Listed here are 12 films with (100) faces with their mean nearest-neighbour distance, maximum atomic spin moment and density of states near the Fermi level. These are calculated values, obtained with PBE in the unnamed code, not measurements.

```
crystal,crystal structure,film,mean nearest-neighbour distance (Å),max. spin moment of an atom (μB),DOS within 0.2 eV of the Fermi level (states/eV per atom)
BaSrCuO3(100),Pmmn,7.4 Å,2.1096,0.08,0.219
FeMoAs2(100),Pmn2_1,10.0 Å,2.4208,2.25,0.725
FeNiB2(100),I-4m2,7.4 Å,1.9274,1.69,0.573
NbMnGe2Pb2(100),–,"8 Å, Pb at the surface",2.7458,2.61,0.840
FeNi3(100),I4/mmm,7.1 Å,2.4472,3.02,1.167
Fe3C(100),Pnma,5.0 Å,1.9488,2.50,0.861
Fe2Co5(100),C2/m,11.8 Å,2.4348,2.92,1.109
Nb3Co8(100),C2/m,12.0 Å,2.4871,1.50,1.230
Ru3W3S2O10(100),–,"10 Å, S at the surface",1.9816,0.49,0.345
FeCoB2(100),Pmn2_1,7.5 Å,1.9332,1.94,0.606
TiFeB2(100),Pmn2_1,9.1 Å,1.9737,1.10,0.584
Fe3Co2Pt(100),P2/m,12.6 Å,2.4320,2.95,0.679
```

Of the crystals listed, Nb3Co8(100) has the highest density of states near the Fermi level, at 1.230 states/eV per atom, and BaSrCuO3(100) has the lowest density of states near the Fermi level, at 0.219 states/eV per atom. As a rule, crystals with a higher density of states near the Fermi level also have a larger maximum atomic spin moment, though the tendency is not strict. Nb3Co8(100) and Fe3Co2Pt(100) show an exception. The density of states near the Fermi level is higher for Nb3Co8(100) (1.230 states/eV per atom, against 0.679 states/eV per atom for Fe3Co2Pt(100)), yet the maximum atomic spin moment of Nb3Co8(100) is smaller: 1.50 μB against 2.95 μB.